Calculations with CHGNet 0.3.0 in the chgnet package provide the volume per atom and minimum optical phonon frequency of the 9 crystals that contain sulfur shown in the table below.

\begin{tabular}{lrrr}
\hline
crystal & structure & volume per atom (Å³) & min. optical phonon at Γ (cm⁻¹) \\
\hline
Eu2TeS & P4/mmm & 30.888 & 31.6 \\
HgS & P6\_3mc & 26.997 & 22.3 \\
CdS & P6\_3mc & 26.204 & 23.1 \\
ZnHgSeS & R3m & 25.348 & 33.2 \\
ZnS & P6\_3mc & 20.236 & 49.9 \\
Cr2S3 & R-3 & 17.507 & 130.0 \\
V3GeS4O & P-6m2 & 17.490 & 100.3 \\
ZrSO & half-Heusler & 16.135 & -299.4 \\
CrSO6 & P4/mmm & 11.252 & -597.2 \\
\hline
\end{tabular}

Of the crystals listed, Cr2S3 has the highest minimum optical phonon frequency, at 130.0 cm⁻¹, and CrSO6 the lowest minimum optical phonon frequency, at -597.2 cm⁻¹. No clear relation between the minimum optical phonon frequency and the volume per atom is evident in this table. The mean minimum optical phonon frequency is -265.4 cm⁻¹ among the 3 crystals that contain oxygen and 48.4 cm⁻¹ among those that do not. The series ZnS 49.9 cm⁻¹, CdS 23.1 cm⁻¹, HgS 22.3 cm⁻¹, in which one element descends its group, shows a minimum optical phonon frequency that decreases throughout.

Negative values in the table of phonon frequencies should be read as imaginary frequencies. Their presence shows that the structure, as given, is not stable.